The table lists gap between filled and empty levels and maximum atomic spin moment for 8 point defects in crystals that contain lithium, calculated with WC in GPAW. The structures used here were relaxed with PBEsol in advance.

| crystal | crystal structure | defect | gap between filled and empty levels (eV) | max. spin moment of an atom (μB) |
|---|---|---|---|---|
| Li4CdP2 | R-3m | P-on-Cd antisite, cell of 28 atoms | 0.00 | 0.11 |
| KLiTa2O6 | C2 | Ta vacancy (site 2 of 2), cell of 29 atoms | 0.58 | 0.35 |
| LiTaO3 | Cmcm | Sn-doped, cell of 30 atoms | 0.13 | 0.37 |
| LiF | rock salt | Pd-doped, cell of 54 atoms | 0.00 | 0.82 |
| LiBiCl6 | R-3 | Ni-doped, cell of 32 atoms | 0.00 | 0.83 |
| Li2VAlO4 | Pmmn | Li-on-V antisite, cell of 32 atoms | 0.00 | 1.34 |
| LiVF3 | R3c | 25% Ti | 0.29 | 2.60 |
| Li2MnN2 | P-3m1 | O-doped, cell of 45 atoms | 0.00 | 2.67 |

O-doped Li2MnN2 has the largest maximum atomic spin moment (2.67 μB), the P-on-Cd antisite in Li4CdP2 the smallest maximum atomic spin moment (0.11 μB). These entries show no clear dependence of the gap between filled and empty levels on the maximum atomic spin moment.